### Computed volume per atom, effective electron mass, minimum direct gap and formation energy of crystals that contain chlorine

The table lists 14 crystals that contain chlorine with their volume per atom, effective electron mass, minimum direct gap and formation energy. All values were calculated with rev-vdW-DF2 in VASP.

```json
[
  {"crystal": "BiTeCl", "structure": "P6_3mc", "volume per atom (Å³)": 33.0, "electron mass (mₑ)": 0.2, "minimum direct gap (eV)": 1.165, "formation energy (eV/atom)": -0.652},
  {"crystal": "InAgBrCl", "structure": "Amm2", "volume per atom (Å³)": 27.8, "electron mass (mₑ)": 0.4, "minimum direct gap (eV)": 1.795, "formation energy (eV/atom)": -0.671},
  {"crystal": "CoIrCl6", "structure": "C2", "volume per atom (Å³)": 21.0, "electron mass (mₑ)": 2.3, "minimum direct gap (eV)": 0.892, "formation energy (eV/atom)": -0.729},
  {"crystal": "BiSCl", "structure": "Pnma", "volume per atom (Å³)": 25.7, "electron mass (mₑ)": 0.8, "minimum direct gap (eV)": 1.855, "formation energy (eV/atom)": -0.804},
  {"crystal": "MoCl6", "structure": "Im-3m", "volume per atom (Å³)": 34.0, "electron mass (mₑ)": 2.1, "minimum direct gap (eV)": 1.428, "formation energy (eV/atom)": -0.866},
  {"crystal": "CdGe2Cl6", "structure": "P-3m1", "volume per atom (Å³)": 25.4, "electron mass (mₑ)": 0.5, "minimum direct gap (eV)": 2.718, "formation energy (eV/atom)": -1.020},
  {"crystal": "YbGeBiCl", "structure": "R3m", "volume per atom (Å³)": 28.7, "electron mass (mₑ)": 0.2, "minimum direct gap (eV)": 0.751, "formation energy (eV/atom)": -1.031},
  {"crystal": "CdCl2", "structure": "R-3m", "volume per atom (Å³)": 25.0, "electron mass (mₑ)": 0.4, "minimum direct gap (eV)": 3.455, "formation energy (eV/atom)": -1.227},
  {"crystal": "Mg3Bi2S2Cl8", "structure": "C2/m", "volume per atom (Å³)": 24.5, "electron mass (mₑ)": 0.9, "minimum direct gap (eV)": 1.934, "formation energy (eV/atom)": -1.325},
  {"crystal": "BeCl2", "structure": "Ibam", "volume per atom (Å³)": 21.6, "electron mass (mₑ)": 0.6, "minimum direct gap (eV)": 6.567, "formation energy (eV/atom)": -1.577},
  {"crystal": "HfCdCl6", "structure": "R-3m", "volume per atom (Å³)": 34.7, "electron mass (mₑ)": 1.3, "minimum direct gap (eV)": 3.709, "formation energy (eV/atom)": -1.616},
  {"crystal": "ZrSnCl6", "structure": "P-31m", "volume per atom (Å³)": 30.3, "electron mass (mₑ)": 2.3, "minimum direct gap (eV)": 2.445, "formation energy (eV/atom)": -1.625},
  {"crystal": "Li2ICl", "structure": "Amm2", "volume per atom (Å³)": 24.0, "electron mass (mₑ)": 0.4, "minimum direct gap (eV)": 3.946, "formation energy (eV/atom)": -1.631},
  {"crystal": "SrGeCl4", "structure": "P4/nmm", "volume per atom (Å³)": 25.1, "electron mass (mₑ)": 0.6, "minimum direct gap (eV)": 3.142, "formation energy (eV/atom)": -1.729}
]
```

The largest value of the minimum direct gap is 6.567 eV, for BeCl2. The smallest is 0.751 eV, for YbGeBiCl. The formation energy mostly falls as the minimum direct gap rises. Crystals with a larger minimum direct gap usually show a lower formation energy. Against the trend, the formation energy of InAgBrCl is higher than that of YbGeBiCl, at -0.671 eV/atom against -1.031 eV/atom. This holds although the minimum direct gap of InAgBrCl is larger, at 1.795 eV against 0.751 eV. Among the crystals, 4 contain bismuth. Their mean minimum direct gap is 1.426 eV, against 3.010 eV for the rest.